Table of density and mean nearest-neighbour distance: crystals that contain iron

For 10 crystals that contain iron, Quantum ESPRESSO 7.5 calculations at the WC level give the density and mean nearest-neighbour distance shown below.

| crystal | structure | density (g/cm³) | mean nearest-neighbour distance (Å) |
|---|---|---|---|
| FeNi2 | CdI2 type | 8.973 | 2.469 |
| FePt3 | Cu3Au type | 18.398 | 2.735 |
| FeN | zinc blende | 6.343 | 1.811 |
| NbFeSb | half-Heusler | 8.754 | 2.554 |
| FeCo | CsCl type | 8.636 | 2.429 |
| FeNi | P4/mmm | 8.787 | 2.475 |
| AlFe | CsCl type | 5.954 | 2.466 |
| FeSi | P2_13 | 6.490 | 2.261 |
| FeCo3 | Cu3Au type | 9.048 | 2.471 |
| FeCoB2 | P2_1/m | 7.402 | 1.967 |

By and large, the crystals with the larger mean nearest-neighbour distance are also those with the higher density. AlFe and FeCoB2 break the pattern. The mean nearest-neighbour distance of AlFe is larger (2.466 Å against 1.967 Å), but its density is lower (5.954 g/cm³ against 7.402 g/cm³).